**Volume per atom, Poisson's ratio and Young's modulus of crystals that contain carbon**

The table lists volume per atom, Poisson's ratio and Young's modulus for 16 crystals that contain carbon, calculated with PBE in the unnamed plane-wave code.

```
crystal      structure  volume per atom (Å³)  Poisson's ratio  Young's modulus (GPa)
Sc2Ni3Ru3C2      P-4m2                  12.6           0.3947                 132.43
HfSiC2            P3m1                  13.3           0.3661                 131.94
TiSiC2           P-4m2                  11.9           0.3465                 166.07
K4GeCS6          P-62m                  29.3           0.3292                  18.39
MnCO3             R-3c                  10.5           0.3148                 107.88
Ta4Si3C          Pm-3m                  15.6           0.2893                 230.60
SiGe3Sn3C          R3m                  23.9           0.2853                  77.96
Sc2CN           P4/mmm                  12.1           0.2360                 274.27
Hf4CN3           Pm-3m                  12.0           0.2300                 418.35
HfWC2           P4/mmm                  11.3           0.2263                 487.93
Si14Ge4SnC          P1                  20.3           0.2098                 145.64
TiNbAlC         P6_3mc                  14.3           0.2084                 278.04
HfTa3C4          Pm-3m                  11.5           0.2045                 537.35
Ge5C3            P-43m                  14.8           0.1931                 223.33
Hf4C3N           Pm-3m                  12.4           0.1890                 454.13
SiC           wurtzite                  10.5           0.1650                 429.17
```

In Young's modulus, the table spans from K4GeCS6, at 18.39 GPa, up to HfTa3C4, at 537.35 GPa. On the whole, Poisson's ratio and Young's modulus move in opposite directions here: where the Poisson's ratio is higher, the Young's modulus is mostly lower. A departure from this pattern is seen for TiSiC2 and SiGe3Sn3C. Their Poisson's ratios are 0.3465 and 0.2853, so TiSiC2 has the higher Poisson's ratio, but the Young's moduli are 166.07 GPa and 77.96 GPa, so the Young's modulus of TiSiC2 is higher. The 5 crystals that contain hafnium have a mean Young's modulus of 405.94 GPa, compared with 189.43 GPa for the others.